**Crystals that contain selenium: minimum direct gaps**

For 9 crystals that contain selenium, the table gives the minimum direct gaps as obtained from optB88-vdW calculations carried out with Quantum ESPRESSO. The geometries entering these calculations come from an earlier relaxation with rev-vdW-DF2. The mean atomic mass in the table is not a result of the calculations but follows directly from the chemical formula.

```
crystal     structure  mean atomic mass (u)  minimum direct gap (eV)
Pb2SeS         P4/nmm                131.36                     0.38
GeBiSbSe4         R3m                102.75                     0.44
MoTeSe          P-6m2                100.84                     0.54
ScGe2SbSe5       P3m1                 78.54                     0.69
WMoTe3Se        P-3m1                123.59                     0.91
GeSe             Pnma                 75.80                     0.94
Hf2PtSe4S2       P3m1                103.56                     1.07
Ge2SeS         Pmn2_1                 64.07                     1.13
Ge2SeS         Pmc2_1                 64.07                     1.13
```

There is a general tendency in the table for the mean atomic mass to be lower when the minimum direct gap is larger. The trend does not hold for Hf2PtSe4S2 and ScGe2SbSe5. With 1.07 eV, Hf2PtSe4S2 has the larger minimum direct gap (against 0.69 eV for ScGe2SbSe5), but its mean atomic mass is higher: 103.56 u against 78.54 u.